### Table of distance to the site's neighbours, substitution energy, density of states near the Fermi level and change in volume per atom for point defects in crystals that contain nitrogen

Listed below are 10 point defects in crystals that contain nitrogen. Their distance to the site's neighbours, substitution energy, density of states near the Fermi level and change in volume per atom were calculated in the unnamed plane-wave code with r2SCAN.

| crystal | crystal structure | defect | mean distance to neighbours (Å) | substitution energy (eV) | DOS within 0.4 eV of the Fermi level (states/eV per atom) | change in volume (%) |
|---|---|---|---|---|---|---|
| HfTi3N4 | Cmmm | Bi-doped, cell of 32 atoms | 2.34 | 8.83 | 0.4 | 4.5 |
| HfWN2 | P-6m2 | O-doped, cell of 36 atoms | 2.27 | -0.20 | 0.2 | 0.1 |
| ZrMoN2 | P-6m2 | C-doped, cell of 36 atoms | 2.28 | 0.84 | 0.4 | 0.1 |
| ZrHfTiN3 | Imm2 | O-doped, cell of 30 atoms | 2.34 | -1.59 | 0.4 | 0.2 |
| Zr3CN | R3c | S-doped, cell of 30 atoms | 2.48 | -1.31 | 0.5 | 2.2 |
| Ta2W2CN3 | P3m1 | O-doped, cell of 32 atoms | 2.26 | 0.32 | 0.2 | 0.7 |
| TiTaNb2N4 | P3m1 | Bi-doped, cell of 32 atoms | 2.39 | 7.54 | 0.3 | 3.0 |
| Ti2N | I4_1/amd | C-doped, cell of 30 atoms | 2.08 | 2.00 | 0.5 | 0.6 |
| TaNbN2 | P-6m2 | S-doped, cell of 48 atoms | 2.35 | 3.52 | 0.2 | 2.1 |
| TiTaCN | R3m | Bi-doped, cell of 52 atoms | 2.33 | 8.94 | 0.3 | 2.6 |

Bi-doped TiTaCN tops the table in substitution energy with 8.94 eV, and O-doped ZrHfTiN3 comes last with -1.59 eV. Mostly, a crystal with a larger change in volume per atom also has a higher substitution energy. Against the trend, S-doped Zr3CN has a larger change in volume per atom than C-doped ZrMoN2, 2.2 % against 0.1 %, while its substitution energy of -1.31 eV is lower than the 0.84 eV of C-doped ZrMoN2. Neutral defects only, with energies taken relative to the pure elements as the source and sink of atoms.